# Calculated band gaps of crystals of space group Fm-3m

For 7 crystals of space group Fm-3m, we worked out the band gaps. The method was HSEsol, and the program was VASP. The table shows the values. The relaxation of the structures was done beforehand, with PBE. The mean atomic mass is not a calculated result. It follows from the formula.

| crystal | mean atomic mass (u) | band gap (eV) |
|---|---|---|
| Ca6Ge2SO | 43 | 0.578 |
| ScTaPb2S6 | 83 | 0.733 |
| TaPb2BiO6 | 90 | 1.475 |
| Ba2ZrTiO6 | 51 | 3.665 |
| Ba2ScNbO6 | 51 | 4.074 |
| Ba2YNbO6 | 55 | 4.341 |
| Ba2LaNbO6 | 60 | 4.394 |

Ba2LaNbO6 has the largest band gap in the table, at 4.394 eV. Ca6Ge2SO has the smallest band gap, at 0.578 eV. In this table, the mean atomic mass and the band gap do not seem to be related. In the series Ba2ScNbO6 4.074 eV, Ba2YNbO6 4.341 eV, Ba2LaNbO6 4.394 eV, one element moves down its group. The band gap goes up every time.